Crystals of space group R3m that contain arsenic: band gaps

Below are the band gaps of 13 crystals of space group R3m that contain arsenic. They come from HSE06 calculations in VASP. Structural relaxation was done separately, with r2SCAN. Unlike the other columns, the mean atomic mass needs no calculation. The formula gives it.

| crystal | mean atomic mass (u) | band gap (eV) |
|---|---|---|
| In5Sb3As2 | 109 | 0.00 |
| In7Sb2As5 | 102 | 0.00 |
| Ga2In3As5 | 86 | 0.41 |
| AlTlAsP | 84 | 0.83 |
| AlGa3TlAs5 | 82 | 0.28 |
| Al2In3As5 | 77 | 1.02 |
| GaInAsP | 73 | 1.15 |
| AlInAsP | 62 | 2.05 |
| Cu2SiGeAs2S2 | 55 | 0.76 |
| Al3Ga2As3P2 | 51 | 1.96 |
| AlGaAsP | 51 | 2.12 |
| AlBAs2 | 47 | 1.21 |
| Al4As3P | 45 | 2.06 |

Consider AlGaAsP 2.12 eV, AlInAsP 2.05 eV, AlTlAsP 0.83 eV. Here one element is replaced by the next one down its group. Each step lowers the band gap. A trend links the two properties. When the mean atomic mass is higher, the band gap is usually smaller.

An exception is Al2In3As5. Its mean atomic mass of 77 u is higher than the 55 u of Cu2SiGeAs2S2. Its band gap of 1.02 eV is larger than the 0.76 eV of Cu2SiGeAs2S2. The 6 crystals that contain phosphorus have a mean band gap of 1.70 eV. The others have a mean of 0.53 eV.